### Computed volume per atom and density: crystals that contain silicon

RPBE+D4 calculations in VASP give the volume per atom and density shown below for 10 crystals that contain silicon. The column of mean atomic mass needs no calculation, since the formula fixes it.

```
crystal	volume per atom (Å³)	density (g/cm³)	mean atomic mass (u)
SiO2 (P4_12_12)	13.0	2.6	20.0
SiC (wurtzite)	10.2	3.3	20.0
SiC (zinc blende)	10.1	3.3	20.0
SiC (P6_3mc)	10.1	3.3	20.0
TiSi2 (Fddd)	13.5	4.3	34.7
SrAuSi3 (I4mm)	18.9	6.5	73.8
MoSi2 (I4/mmm)	13.0	6.5	50.7
Ni2Si (Pnma)	10.5	7.7	48.5
TaSi2 (P6_222)	14.2	9.2	79.0
WSi2 (I4/mmm)	13.1	10.1	80.0
```

The density spans from 2.6 g/cm³ for SiO2 to 10.1 g/cm³ for WSi2. Crystals whose density is higher tend to have a higher mean atomic mass as well. One case against the tendency is Ni2Si versus SrAuSi3: density 7.7 g/cm³ against 6.5 g/cm³, but mean atomic mass 48.5 u against 73.8 u, so the mean atomic mass of Ni2Si is lower. Although the atoms of SrAuSi3 are heavier, SrAuSi3 is the less dense of the two. Its volume per atom, 18.9 Å³, exceeds that of Ni2Si, 10.5 Å³, and this accounts for the difference. For the 3 entries that contain carbon, the mean density comes to 3.3 g/cm³, compared with 6.7 g/cm³ for the rest.